Calculated mean nearest-neighbour distance and elastic constant C11 for crystals with the bcc structure

Listed below are 9 crystals with the bcc structure together with their mean nearest-neighbour distance and elastic constant C11. All values were obtained from LDA calculations performed in CP2K 2026.2.

```
crystal  mean nearest-neighbour distance (Å)  C11 (GPa)
Cr                                    2.4135        586
Mo                                    2.6972        527
Fe                                    2.3976        352
V                                     2.5349        317
As                                    2.8517        136
Sb                                    3.2331         93
In                                    3.1930         43
Na                                    3.5632         10
K                                     4.4342          5
```

Of the crystals listed, K has the largest mean nearest-neighbour distance (4.4342 Å) and Fe the smallest (2.3976 Å). Across the table, the elastic constant C11 mostly falls as the mean nearest-neighbour distance rises, though not in every case.

One case that departs from this is Cr, whose mean nearest-neighbour distance of 2.4135 Å exceeds the 2.3976 Å of Fe, while its elastic constant C11 of 586 GPa is higher than the 352 GPa of Fe. A similar mean nearest-neighbour distance does not imply a similar elastic constant C11: Cr (2.4135 Å, 586 GPa) and Fe (2.3976 Å, 352 GPa) are an example.